## Mean nearest-neighbour distance and work function in films with (11-20) faces from calculations

This table lists the mean nearest-neighbour distance and work function of 8 films with (11-20) faces. The values were calculated with PBEsol in VASP.

| crystal | crystal structure | film | mean nearest-neighbour distance (Å) | work function (eV) |
|---|---|---|---|---|
| MoAs(11-20) | P6_3/mmc | 8.3 Å | 2.4231 | 4.8 |
| CoRu(11-20) | R-3m | 9.0 Å | 2.4617 | 4.5 |
| TaN(11-20) | WC type | 10.2 Å | 2.1558 | 4.5 |
| FeCoNi(11-20) | P3m1 | 6.1 Å | 2.3656 | 4.4 |
| ZrNbC2(11-20) | R-3m | 4.8 Å | 2.1829 | 3.7 |
| HfN(11-20) | wurtzite | 3.5 Å | 2.1019 | 3.6 |
| TiAlN2(11-20) | P3m1 | 7.9 Å | 1.8724 | 3.2 |
| SrMg2CO(11-20) | – | 8 Å, Sr at the surface | 2.1497 | 2.9 |

Of all crystals in the table, CoRu(11-20) has the largest mean nearest-neighbour distance, at 2.4617 Å. TiAlN2(11-20) has the smallest mean nearest-neighbour distance, at 1.8724 Å. When the work function is larger, the mean nearest-neighbour distance is usually larger too. Comparing TaN(11-20) and FeCoNi(11-20) shows an exception. The work function is larger for TaN(11-20) (4.5 eV) than for FeCoNi(11-20) (4.4 eV). The mean nearest-neighbour distance, however, is smaller for TaN(11-20) (2.1558 Å) than for FeCoNi(11-20) (2.3656 Å).